We used VASP with PBEsol to calculate the band gaps of 7 crystals of space group Imm2. The table shows what came out. All crystal structures come from an earlier relaxation with PBE. The mean atomic mass column is simply worked out from each formula.

```json
[
  {"crystal": "ZrTi2GeO8", "mean atomic mass (u)": 32.30, "band gap (eV)": 1.397},
  {"crystal": "Li3SnC2", "mean atomic mass (u)": 27.26, "band gap (eV)": 0.251},
  {"crystal": "GeSn", "mean atomic mass (u)": 95.67, "band gap (eV)": 0.000},
  {"crystal": "Li3GeC2", "mean atomic mass (u)": 19.58, "band gap (eV)": 0.938},
  {"crystal": "Si3Ge2C", "mean atomic mass (u)": 40.25, "band gap (eV)": 0.000},
  {"crystal": "PtWSe2S2", "mean atomic mass (u)": 100.16, "band gap (eV)": 0.000},
  {"crystal": "Li3SiC2", "mean atomic mass (u)": 12.15, "band gap (eV)": 1.057}
]
```

In Li3SiC2 1.057 eV, Li3GeC2 0.938 eV, Li3SnC2 0.251 eV, only one element is replaced, each time by the one below it in the same group, and the band gap keeps falling. In general, the band gap goes down as the mean atomic mass goes up, although not in every case. This does not hold for ZrTi2GeO8 and Li3GeC2, though: the mean atomic mass of ZrTi2GeO8 is higher (32.30 u compared with 19.58 u), yet its band gap is larger than that of Li3GeC2 (1.397 eV compared with 0.938 eV).